**Table of maximum atomic spin moments for crystals of three elements**

The following table collects the calculated maximum atomic spin moments of 13 crystals of three elements. The calculations were carried out in Quantum ESPRESSO 7.5 at the PBE+U level. Structural relaxation preceded the calculations and was carried out with PBE. The column of mean atomic masses does not derive from the calculations. It follows from the composition given by the formula.

```json
[
  {"crystal": "Li2MnF6", "structure": "P4_2/mnm", "mean atomic mass (u)": 20.31, "max. spin moment of an atom (μB)": 2.56},
  {"crystal": "LiMnO2", "structure": "P-1", "mean atomic mass (u)": 23.47, "max. spin moment of an atom (μB)": 3.32},
  {"crystal": "Li2MoF6", "structure": "P4_2/mnm", "mean atomic mass (u)": 24.87, "max. spin moment of an atom (μB)": 1.08},
  {"crystal": "MgCoO2", "structure": "R3m", "mean atomic mass (u)": 28.81, "max. spin moment of an atom (μB)": 2.47},
  {"crystal": "CaMnO2", "structure": "C2/m", "mean atomic mass (u)": 31.75, "max. spin moment of an atom (μB)": 4.31},
  {"crystal": "HfVO4", "structure": "P-4m2", "mean atomic mass (u)": 48.90, "max. spin moment of an atom (μB)": 0.93},
  {"crystal": "MnCdO2", "structure": "C2/m", "mean atomic mass (u)": 49.84, "max. spin moment of an atom (μB)": 4.24},
  {"crystal": "MnCdS2", "structure": "Cm", "mean atomic mass (u)": 57.87, "max. spin moment of an atom (μB)": 4.31},
  {"crystal": "MnCdS2", "structure": "P3m1", "mean atomic mass (u)": 57.87, "max. spin moment of an atom (μB)": 4.36},
  {"crystal": "BiFeO3", "structure": "R3c", "mean atomic mass (u)": 62.56, "max. spin moment of an atom (μB)": 3.81},
  {"crystal": "Mn2PI", "structure": "Cm", "mean atomic mass (u)": 66.94, "max. spin moment of an atom (μB)": 4.19},
  {"crystal": "MnCdSe2", "structure": "P3m1", "mean atomic mass (u)": 81.32, "max. spin moment of an atom (μB)": 4.46},
  {"crystal": "MnCdTe2", "structure": "P3m1", "mean atomic mass (u)": 105.64, "max. spin moment of an atom (μB)": 4.57}
]
```

Crystals with a larger maximum atomic spin moment tend to have a higher mean atomic mass as well. Of LiMnO2 and HfVO4, it is LiMnO2 that has the larger maximum atomic spin moment (3.32 μB, against 0.93 μB for HfVO4). Its mean atomic mass, however, is lower: 23.47 u against 48.90 u. Likewise, CaMnO2 has a larger maximum atomic spin moment than BiFeO3, at 4.31 μB compared with 3.81 μB, but the mean atomic mass of CaMnO2 (31.75 u) is lower than that of BiFeO3 (62.56 u). The largest maximum atomic spin moment in the table belongs to MnCdTe2, with 4.57 μB, and the smallest to HfVO4, with 0.93 μB. The 9 crystals that contain manganese have a mean maximum atomic spin moment of 4.04 μB. For the remaining crystals the mean is 2.07 μB.